# Band gaps across crystals of space group Cm that contain nitrogen

Below are calculated values of the band gaps for 6 crystals of space group Cm that contain nitrogen. The method throughout was vdW-DF, run in SIESTA 5.4.2. The crystal structures had been relaxed beforehand with PBEsol. The column of mean atomic mass comes from the chemical formula, not from the calculations.

```
crystal	band gap (eV)	mean atomic mass (u)
CdGe2SnN4	0.3	54
SiGeSn2N4	0.8	49
MgGe2SnN4	0.9	43
Ga3AlN4	2.7	37
ZnGe2SnN4	0.3	48
AlGa2N3	2.9	35
```

There is a general tendency in the table for a higher mean atomic mass to go with a smaller band gap, although it does not hold for every pair. Compare SiGeSn2N4 and ZnGe2SnN4. Although SiGeSn2N4 has the higher mean atomic mass (49 u, with 48 u for ZnGe2SnN4), its band gap is larger, at 0.8 eV against 0.3 eV.